Values: work function and density of states near the Fermi level of 13 films with (100) faces, obtained from PBE calculations run in Quantum ESPRESSO 7.5.

| crystal | crystal structure | film | work function (eV) | DOS within 0.2 eV of the Fermi level (states/eV per atom) |
|---|---|---|---|---|
| W3Si4Ge2(100) | C2/m | 4.0 Å | 4.515 | 1.06 |
| Ti3Si2C(100) | – | 10 Å, C at the surface | 2.940 | 0.45 |
| YSi(100) | Cmcm | 8.6 Å | 3.689 | 0.87 |
| Zr2Hf3N5(100) | C2/m | 9.3 Å | 3.929 | 0.31 |
| CoAuSi2(100) | Pmn2_1 | 3.5 Å | 4.735 | 0.39 |
| TiIrO4(100) | I-4m2 | 3.9 Å | 6.141 | 0.51 |
| YNi2Si2(100) | I4/mmm | 4.0 Å | 4.266 | 0.79 |
| Co2NiIr(100) | P2_1/m | 5.1 Å | 4.756 | 1.24 |
| MoP2(100) | C2/m | 11.2 Å | 4.642 | 0.40 |
| MnCoSi(100) | Pnma | 8.6 Å | 4.058 | 0.58 |
| Ba2Ca3N10(100) | – | 9 Å, Ba at the surface | 1.698 | 0.62 |
| LaCo2SiGe(100) | I4mm | 4.0 Å | 3.829 | 0.92 |
| Sr2CuBr2O2(100) | I4/mmm | 8.0 Å | 5.258 | 0.37 |

The density of states near the Fermi level ranges from 0.31 states/eV per atom for Zr2Hf3N5(100) to 1.24 states/eV per atom for Co2NiIr(100). Sorting by density of states near the Fermi level gives no clear order in work function.